Listed are 8 crystals that contain silicon with their densities of states near the Fermi level, as calculated by LDA in GPAW 26.7.0. The crystal structures had been relaxed beforehand with PBEsol. The mean atomic mass follows directly from the formula of each crystal and is not a calculated result.

| crystal | structure | DOS within 0.2 eV of the Fermi level (states/eV per atom) | mean atomic mass (u) |
|---|---|---|---|
| CaSi2 | CdI2 type | 0.204 | 32 |
| Si5Ge2C3 | P3m1 | 0.222 | 32 |
| Si3Sn2C3 | P3m1 | 0.204 | 45 |
| ZrTi3Si3Ge | Pm | 0.298 | 49 |
| YNbCu2Si4 | P4mm | 0.302 | 53 |
| CaIrSi3 | I4mm | 0.376 | 63 |
| V2NiPtSi2 | R3m | 1.017 | 69 |
| ZrRuSi | P-62m | 0.442 | 73 |

A general tendency is seen: as the mean atomic mass becomes higher, the density of states near the Fermi level mostly becomes higher too. The tendency does not hold for Si3Sn2C3 compared with Si5Ge2C3. With mean atomic mass values of 45 u and 32 u, their densities of states near the Fermi level are 0.204 states/eV per atom and 0.222 states/eV per atom, so the density of states near the Fermi level of Si3Sn2C3 is lower.